# Crystals that contain tin and their density and mean nearest-neighbour distance

I calculated the density and mean nearest-neighbour distance of 6 crystals that contain tin with PBE, running CP2K, and set out the values in the table below. The mean atomic mass is derived from the formula of each crystal and not from the calculations.

| crystal | structure | density (g/cm³) | mean atomic mass (u) | mean nearest-neighbour distance (Å) |
|---|---|---|---|---|
| Si4SnC5 | I-4 | 4.2 | 29.11 | 1.922 |
| SnO2 | P6_3/mmc | 2.8 | 50.24 | 1.935 |
| MnSn2 | I4/mcm | 7.7 | 97.45 | 2.840 |
| SiSn5 | P3m1 | 5.0 | 103.61 | 2.763 |
| SnPb2SeS2 | I4/mmm | 6.8 | 112.70 | 2.997 |
| Cs2SnPbI6 | P4/m | 4.5 | 135.31 | 3.365 |

There is a tendency, though not a strict one, for the mean atomic mass to increase with the mean nearest-neighbour distance. A counterexample: MnSn2 (mean nearest-neighbour distance 2.840 Å, mean atomic mass 97.45 u) and SiSn5 (mean nearest-neighbour distance 2.763 Å, mean atomic mass 103.61 u). The mean nearest-neighbour distance of MnSn2 is larger, yet its mean atomic mass is lower.